## Calculated volume per atom and density of crystals that contain molybdenum

We calculated the volume per atom and density of 19 crystals that contain molybdenum using PET-MAD-S 1.6+D3(BJ) as implemented in UPET, and the results are collected in the following table. It should be kept in mind that calculations of this kind leave open whether every one of these crystals can be made, as some exist only on paper.

| crystal | volume per atom (Å³) | density (g/cm³) |
|---|---|---|
| MoSnS4 (I-4) | 27.5 | 3.5 |
| W3MoSe12 (P4) | 27.3 | 6.1 |
| W3MoTe3Se4S (Pm) | 22.1 | 8.6 |
| Mo5Te2Se8 (Cm) | 21.7 | 7.0 |
| Mo2TeSe2S (P3m1) | 21.0 | 6.7 |
| WMoSe4 (P-3m1) | 20.8 | 7.9 |
| WMoSe4 (P-6m2) | 20.8 | 7.9 |
| WMo3Se8 (P-6m2) | 20.7 | 7.4 |
| MoTeS (R3m) | 20.7 | 6.8 |
| Mo4Se7S (Cm) | 20.4 | 6.6 |
| WMo3Se5S3 (P3m1) | 19.5 | 6.8 |
| W3MoSe4S4 (Pm) | 19.3 | 7.8 |
| MoSn2 (P6_222) | 19.0 | 9.7 |
| NbReMo2S8 (Pm) | 18.0 | 5.6 |
| W3MoS8 (Pmm2) | 17.9 | 7.0 |
| W3MoS8 (Imm2) | 17.9 | 7.0 |
| WMoS4 (C2/m) | 17.9 | 6.3 |
| TaVMo2O11 (R3m) | 14.5 | 4.6 |
| W2MoSi6 (C222) | 13.0 | 8.9 |

Of all entries, MoSnS4 shows the largest volume per atom, 27.5 Å³, and W2MoSi6 the smallest, 13.0 Å³. In this set of crystals, knowing the volume per atom gives little indication of the density. We obtain the density by dividing the mean atomic mass by the volume per atom. In units of u and Å³, the result is multiplied by 1.6605 to express it in g/cm³.